The table lists the minimum direct gap, density and lattice parameter a of 6 crystals of space group F-43m that contain hydrogen. All values were calculated with PBE in GPAW.

| crystal | minimum direct gap (eV) | density (g/cm³) | a (Å) |
|---|---|---|---|
| NaLiSiH6 | 1.9 | 1.2 | 7.0443 |
| MgFePbH6 | 0.8 | 5.7 | 6.9908 |
| BaMgFeH6 | 1.5 | 3.8 | 7.3237 |
| BaCdFeH6 | 1.6 | 5.1 | 7.3829 |
| BaSrFeH6 | 1.3 | 4.2 | 7.7010 |
| SrMgFeH6 | 1.5 | 3.4 | 6.9920 |

No clear link between the minimum direct gap and the lattice parameter a can be seen here. The lattice parameter a averages 7.4692 Å over the 3 crystals that contain barium. Over the rest it averages 7.0090 Å. The lattice parameter a ranges from 6.9908 Å for MgFePbH6 to 7.7010 Å for BaSrFeH6.